Computed maximum gap near the Fermi level and change in volume per atom for a set of point defects in crystals that contain germanium

Using the unnamed code with HSE06, we calculated the maximum gap near the Fermi level and change in volume per atom of 11 point defects in crystals that contain germanium. The table summarizes the values.

```
crystal      crystal structure                      defect  max. gap near the Fermi level (eV)  change in volume (%)
MgGeN2                  Pna2_1  As-doped, cell of 32 atoms                               3.111                  5.11
BeCdGe2P4                  I-4  Cu-doped, cell of 40 atoms                               1.592                 -1.91
ZnCu2GeS4               Pmn2_1  Si-doped, cell of 32 atoms                               1.982                 -0.79
CdAg2GeTe4               I-42m  Sn-doped, cell of 32 atoms                               0.571                  1.29
Si6Ge3Sn                  Imm2   P-doped, cell of 30 atoms                               0.203                 -0.79
In2Ge2O7                  C2/m                      25% Si                               4.065                 -2.10
Ag2HgGeTe3S                 Cm  Cl-doped, cell of 32 atoms                               0.583                  2.96
Ge                    P6_3/mmc   B-doped, cell of 48 atoms                               0.373                 -2.13
GeS2                     I-42d  In-doped, cell of 48 atoms                               3.390                  0.76
Na2Ge3P3                  C2/m  Te-doped, cell of 48 atoms                               1.571                  1.24
Al6Ge5                    R-3c  Ga-doped, cell of 66 atoms                               0.710                  0.03
```

Knowing the maximum gap near the Fermi level of a crystal in this table says little about its change in volume per atom. Although Cu-doped BeCdGe2P4 and Te-doped Na2Ge3P3 share almost the same maximum gap near the Fermi level (1.592 eV against 1.571 eV), the change in volume per atom of Cu-doped BeCdGe2P4 is -1.91 % and that of Te-doped Na2Ge3P3 is 1.24 %.